### Results for films with (100) faces: work function, net spin moment per atom and density of states near the Fermi level

This table contains 12 films with (100) faces together with their work function, net spin moment per atom and density of states near the Fermi level. None of the values were taken from elsewhere, since I calculated all of them with r2SCAN in the unnamed plane-wave code. The atomic positions and cell shapes come from a relaxation that I had done before with PBE.

| crystal | crystal structure | film | work function (eV) | net moment per atom (μB) | DOS within 0.2 eV of the Fermi level (states/eV per atom) |
|---|---|---|---|---|---|
| FeCo(100) | Cmmm | 8.5 Å | 3.8 | 2.43 | 0.510 |
| MnFeCo5(100) | – | 8 Å, Mn at the surface | 3.9 | 2.32 | 0.674 |
| Fe7Co2C3(100) | – | 8 Å, Co at the surface | 4.1 | 1.67 | 0.586 |
| Fe2Co5(100) | C2/m | 11.8 Å | 4.1 | 2.15 | 0.717 |
| Fe2CoNi(100) | Imm2 | 7.4 Å | 4.2 | 2.10 | 0.866 |
| Fe7Ru2C3(100) | – | 8 Å, Ru at the surface | 4.2 | 1.59 | 0.614 |
| Mn2SiGe(100) | P2_1 | 4.6 Å | 4.3 | 1.47 | 0.522 |
| Co2Cu(100) | I4/mmm | 6.4 Å | 4.4 | 1.26 | 0.730 |
| Ni2CuPt(100) | – | 9 Å, Cu at the surface | 4.8 | 0.49 | 0.772 |
| FeNi(100) | C2/m | 16.5 Å | 4.9 | 1.80 | 0.839 |
| Ni3Pt(100) | C2/m | 8.5 Å | 4.9 | 0.77 | 0.904 |
| VO2(100) | P4_2/mnm | 11.5 Å | 6.1 | 0.33 | 0.341 |

As far as I can see, the net spin moment per atom tends to be smaller where the work function is larger, with some exceptions. I noticed at least one case that does not fit. With 4.9 eV, the work function of FeNi(100) is larger than the 4.3 eV of Mn2SiGe(100), but the net spin moment per atom of FeNi(100) is larger, at 1.80 μB against 1.47 μB.